Let me start with what is in the table: 11 crystals of space group P4/mmm and their minimum optical phonon frequency, maximum zone-centre phonon frequency without LO shift and mean nearest-neighbour distance, each value from a MACE 0.3.16 calculation with MACE-MPA-0.

| crystal | min. optical phonon at Γ (cm⁻¹) | max. phonon at Γ, no LO shift (cm⁻¹) | mean nearest-neighbour distance (Å) |
|---|---|---|---|
| NiIrSn4 | 70 | 167.06 | 2.736 |
| PdRh | 141 | 188.98 | 2.743 |
| Fe2NiPd | 144 | 227.40 | 2.607 |
| TiAlAg2 | 84 | 232.78 | 2.796 |
| InNi6As | 101 | 240.77 | 2.530 |
| Y2NiSiS6 | -158 | 339.12 | 2.399 |
| LaLuN2 | -201 | 361.61 | 2.512 |
| Al4CuRu | 113 | 367.74 | 2.525 |
| SrCaCd2O4 | -149 | 546.99 | 2.303 |
| ZrMoC2 | -110 | 569.98 | 2.265 |
| HfAl2PbO6 | -188 | 840.99 | 2.003 |

There's a trend here: go to a larger mean nearest-neighbour distance and the maximum zone-centre phonon frequency without LO shift tends to be lower. Not every pair fits. With 2.796 Å, TiAlAg2 has a larger mean nearest-neighbour distance than NiIrSn4 (2.736 Å), and still its maximum zone-centre phonon frequency without LO shift of 232.78 cm⁻¹ is higher than that of NiIrSn4, 167.06 cm⁻¹. Next, Al4CuRu and Y2NiSiS6 give us one more exception. Even though Al4CuRu has the larger mean nearest-neighbour distance (2.525 Å, compared with 2.399 Å for Y2NiSiS6), the maximum zone-centre phonon frequency without LO shift of Al4CuRu is higher, at 367.74 cm⁻¹ against 339.12 cm⁻¹. Nothing in the table has a mean nearest-neighbour distance above that of TiAlAg2, 2.796 Å, or below that of HfAl2PbO6, 2.003 Å. One thing to keep in mind with this table: the negative frequencies aren't really negative. They're imaginary frequencies written with a minus sign, and an imaginary frequency means the structure isn't stable as it stands.